The volume per atom and electronic permittivity given here for 18 crystals that contain copper came from r2SCAN+D3(BJ)-ATM calculations run in the unnamed plane-wave code.

```
crystal             volume per atom (Å³)  electronic relative permittivity
LaCuO2 (P6_3/mmc)                 17.961                               4.6
YCuO2 (R-3m)                      15.204                               4.6
YCuO2 (P6_3/mmc)                  15.198                               4.7
Y2InCu3O6 (C2/m)                  14.702                               4.8
AlCuO2 (P6_3/mmc)                  9.823                               5.3
AlGaCu2O4 (R-3m)                  10.317                               5.4
GaCuO2 (R-3m)                     10.821                               5.5
CuScO2 (P6_3/mmc)                 12.612                               5.5
K5CuSb2 (R-3m)                    34.831                               5.7
TaCu3S4 (P-43m)                   20.271                               5.9
NbCu3S4 (P-43m)                   20.181                               6.3
AlCuS2 (P6_3/mmc)                 18.271                               6.3
AlGaCu2S4 (I-42m)                 18.230                               6.6
NbCu3Se2S2 (Cmm2)                 21.150                               6.7
AlCuSe2 (P6_3/mmc)                21.653                               6.9
VCu3S4 (P-43m)                    19.026                               7.0
NbCu3Se4 (P-43m)                  22.167                               7.1
TaCuAg2Te4 (P-42m)                29.962                               7.3
```

Of all entries, K5CuSb2 had the largest volume per atom, at 34.831 Å³, and AlCuO2 the smallest, at 9.823 Å³. A higher electronic permittivity tended to go with a larger volume per atom in this table.

VCu3S4 and K5CuSb2 did not fit this. The electronic permittivity of VCu3S4 was higher (7.0 against 5.7), but its volume per atom, 19.026 Å³, was smaller than the 34.831 Å³ of K5CuSb2. The 8 crystals that contain oxygen had a mean volume per atom of 13.330 Å³, the others one of 22.574 Å³.